Covered here: 20 crystals of space group P4/mbm, each with its mean nearest-neighbour distance and formation energy as calculated by PBEsol in GPAW 26.7.0.

```
crystal,mean nearest-neighbour distance (Å),formation energy (eV/atom)
SrHfO3,2.18,-3.401
K3SiCl7,2.60,-1.622
WS3,2.17,-0.159
KAlF4,1.98,-3.334
K3SiF7,2.07,-3.068
Li2Pb5,3.12,-0.135
Li2Ge5,2.72,-0.110
Y3Au2,3.03,-0.744
Li2Ga5,2.71,-0.181
AgNbO3,2.08,-1.884
Hf3B2,2.27,-0.486
Y2MgGe2,2.74,-0.857
Y2Pd2Pb,2.84,-0.870
Sr2ZrTiO6,2.11,-3.301
Sr2MgWO6,2.05,-2.648
Li2Sn5,2.99,-0.242
MoTeO6,1.89,-1.391
V2Al5,2.67,-0.193
Sr2HfTiO6,2.11,-3.313
Hf3Ge2,2.69,-0.770
```

Sorting by mean nearest-neighbour distance shows a tendency: the larger the mean nearest-neighbour distance, the higher the formation energy, with some departures. Consider SrHfO3 and MoTeO6. Although the mean nearest-neighbour distance of SrHfO3 is larger (2.18 Å against 1.89 Å), its formation energy is lower: -3.401 eV/atom against -1.391 eV/atom.

Splitting the table, the 4 crystals that contain strontium average -3.166 eV/atom in formation energy, while the others average -1.003 eV/atom. For AgNbO3 and Sr2ZrTiO6, the mean nearest-neighbour distance hardly differs (2.08 Å against 2.11 Å), while the formation energy does (-1.884 eV/atom against -3.301 eV/atom).